Selenium vacancies: defect formation energy and maximum shift of a host atom

We calculated the defect formation energy and maximum shift of a host atom of 9 selenium vacancies. The method was PET-OMat-S+D3(BJ), and the program was UPET.

| crystal | crystal structure | defect | defect formation energy (eV) | max. shift of a host atom (Å) |
|---|---|---|---|---|
| Sb4Te3Se2S | – | Se vacancy (3-fold site), sheet, cell of 19 atoms | 1.3 | 0.15 |
| PtSnSe2S2 | P3m1 | Se vacancy (next to 3 Sn), cell of 23 atoms | 1.4 | 1.18 |
| Ga2SeS | – | Se vacancy, sheet, cell of 35 atoms | 2.3 | 0.36 |
| MnBi2Te2Se2 | R-3m | Se vacancy, cell of 27 atoms | 2.3 | 0.28 |
| WSe2 | P6_3/mmc | Se vacancy, −3% biaxial strain in the (0001) plane, cell of 23 atoms | 3.0 | 0.07 |
| GaInSe2 | P-6m2 | Se vacancy (next to 3 Ga), cell of 31 atoms | 3.0 | 0.44 |
| WSeS | Pm | Se vacancy (site 3 of 4), cell of 23 atoms | 3.2 | 0.08 |
| MgZnSe2 | P3m1 | Se vacancy (next to 1 Mg and 3 Zn), cell of 35 atoms | 3.8 | 0.78 |
| Na2SeO4 | Fddd | Se vacancy, cell of 27 atoms | 11.0 | 0.38 |

- For these crystals, the maximum shift of a host atom and the defect formation energy do not seem to be related.
- Group the crystals that contain sulfur. There are 4 of them, with a mean defect formation energy of 2.0 eV. The others average 4.6 eV.
- The Se vacancy in Na2SeO4 has the highest defect formation energy in the table, 11.0 eV. The Se vacancy in Sb4Te3Se2S has the lowest, 1.3 eV.

Each defect is neutral, and its energy is for exchange of atoms with the pure elements.